Calculations with MACE-MPA-0 in MACE 0.3.16 give the Poisson's ratio, elastic constant C13 and longitudinal speed of sound shown here. The set holds 14 crystals that contain europium.

```
crystal,structure,Poisson's ratio,C13 (GPa),longitudinal speed of sound (km/s)
EuPdSb,P6_3/mmc,0.34,46,3.3
CaEu,WC type,0.24,3,2.8
EuSnSO2,P4/mmm,0.26,39,5.0
EuSnN2,P3m1,0.45,64,3.3
EuZnS2,R-3m,0.39,45,3.9
EuAl2GaAs,P3m1,0.37,40,3.6
EuTlSeS,R3m,0.31,24,2.7
EuZn2AsP,P3m1,0.28,38,4.1
Eu2TeO,R-3m,0.33,39,3.3
EuTiSO2,P4/mmm,0.28,54,6.3
EuZrSO2,P4/mmm,0.27,30,5.1
SrEuTeSe,R3m,0.23,26,3.6
Eu2TeS,P4/mmm,0.24,14,3.5
NaEuGa6,P4/mmm,0.26,28,3.4
```

Look at Poisson's ratio and elastic constant C13 side by side. A higher Poisson's ratio usually comes with a higher elastic constant C13. EuTlSeS goes against this. Its Poisson's ratio is higher than that of EuSnSO2, 0.31 against 0.26. Yet its elastic constant C13 is lower: 24 GPa against 39 GPa.